For 14 crystals of space group P-3m1, we calculated the effective electron mass and minimum direct gap using GLLB-SC as implemented in GPAW, and the results are collected here. The crystal structures were relaxed beforehand with PBEsol. The mean atomic mass is not a calculated result but follows directly from the formula.

```
crystal    mean atomic mass (u)  electron mass (mₑ)  minimum direct gap (eV)
BaCa2F6                    36.8               0.569                   12.636
K3NaS2O8                   23.7               0.568                   10.087
AlGa2InO6                  37.7               0.318                    4.399
Ca2NF                      28.3               0.460                    4.210
Sc2GaN3                    33.6               0.452                    3.428
K2PdC2                     41.7               0.465                    3.221
Ca3P2                      36.4               0.603                    3.065
BaMg2As2                   67.2               0.387                    2.910
CaMg2Sb2                   66.4               0.324                    2.447
Na2PdC2                    35.3               0.308                    2.322
BaPb2S3                   108.0               0.299                    2.309
Pb2SeS                    131.4               0.293                    2.174
ScAgSe2                    77.7               0.653                    2.099
BaZn2P2                    66.0               0.161                    1.316
```

The minimum direct gap is largest for BaCa2F6 (12.636 eV) and smallest for BaZn2P2 (1.316 eV). Crystals with a larger minimum direct gap tend to have a lower mean atomic mass. Compare K2PdC2 and Na2PdC2: the minimum direct gap is larger for K2PdC2 (3.221 eV against 2.322 eV), while the mean atomic mass of K2PdC2 is higher (41.7 u against 35.3 u). Another counterexample comes from BaCa2F6 and Ca2NF. Although BaCa2F6 shows the larger minimum direct gap of the two, at 12.636 eV against 4.210 eV, its mean atomic mass is higher, with 36.8 u for BaCa2F6 and 28.3 u for Ca2NF. Na2PdC2 and BaPb2S3 have nearly the same minimum direct gap (2.322 eV and 2.309 eV) but clearly different mean atomic masses (35.3 u and 108.0 u).